Values of band gaps for crystals that contain selenium

For 7 crystals that contain selenium, the band gaps were computed with SCAN0 using VASP, and the results are given in the table. The calculations start from structures previously relaxed with r2SCAN. The mean atomic mass is not a calculated result but follows directly from the chemical formula.

| crystal | structure | band gap (eV) | mean atomic mass (u) |
|---|---|---|---|
| NaInSe2 | I-42d | 3.24 | 74 |
| Cu2ZnSnSe4 | I-4 | 1.51 | 78 |
| Zn2CdSe3 | P3m1 | 2.75 | 80 |
| CdCu2SnSe4 | I-4 | 1.26 | 84 |
| Cu2HgSnSe4 | I-4 | 0.90 | 95 |
| MgHgSe2 | I-42d | 2.42 | 96 |
| HgSe | zinc blende | 0.45 | 140 |

The largest band gap belongs to NaInSe2 (3.24 eV), the smallest to HgSe (0.45 eV). A larger band gap tends to go with a lower mean atomic mass, although the relation is not strict. The tendency does not hold for MgHgSe2 and CdCu2SnSe4: MgHgSe2 has the larger band gap of the two, 2.42 eV against 1.26 eV, but its mean atomic mass, 96 u, is higher than that of CdCu2SnSe4, 84 u. Separating the 3 crystals that contain tin from the rest gives mean band gap values of 1.22 eV and 2.21 eV respectively. Such calculations leave open whether all the crystals listed can be made, and some exist only as theoretical structures.